### Computed volume per atom and density of some crystals of two elements

The table below lists the volume per atom and density of 8 crystals of two elements, as calculated with r2SCANh in the unnamed plane-wave code. The mean atomic mass is not a result of the calculations. It follows directly from the chemical formula.

| crystal | structure | volume per atom (Å³) | density (g/cm³) | mean atomic mass (u) |
|---|---|---|---|---|
| InTe | I4/mcm | 33.2 | 6.05 | 121.2 |
| SiSn | P3m1 | 27.0 | 4.51 | 73.4 |
| Gd2O3 | R-3c | 15.3 | 7.88 | 72.5 |
| Sc2Se3 | C2/m | 24.3 | 4.47 | 65.4 |
| Ga2O3 | R-3c | 9.5 | 6.52 | 37.5 |
| NiO | R-3m | 9.0 | 6.88 | 37.3 |
| Sc2O3 | C2/m | 12.0 | 3.83 | 27.6 |
| SiC | P3m1 | 10.3 | 3.24 | 20.0 |

Looking down the column for volume per atom, we find the largest value for InTe (33.2 Å³) and the smallest for NiO (9.0 Å³). There is a tendency for mean atomic mass and volume per atom to go together: a higher mean atomic mass generally comes with a larger volume per atom. The tendency has exceptions. One is Ga2O3, which has a higher mean atomic mass than Sc2O3 (37.5 u against 27.6 u) but a volume per atom of 9.5 Å³, smaller than the 12.0 Å³ of Sc2O3. Likewise, NiO and SiC do not follow the pattern. The mean atomic mass of NiO is higher than that of SiC (37.3 u and 20.0 u respectively), whereas its volume per atom is smaller (9.0 Å³ against 10.3 Å³). Among the crystals listed, 4 contain oxygen. Their volume per atom averages 11.4 Å³, compared with 23.7 Å³ for the others.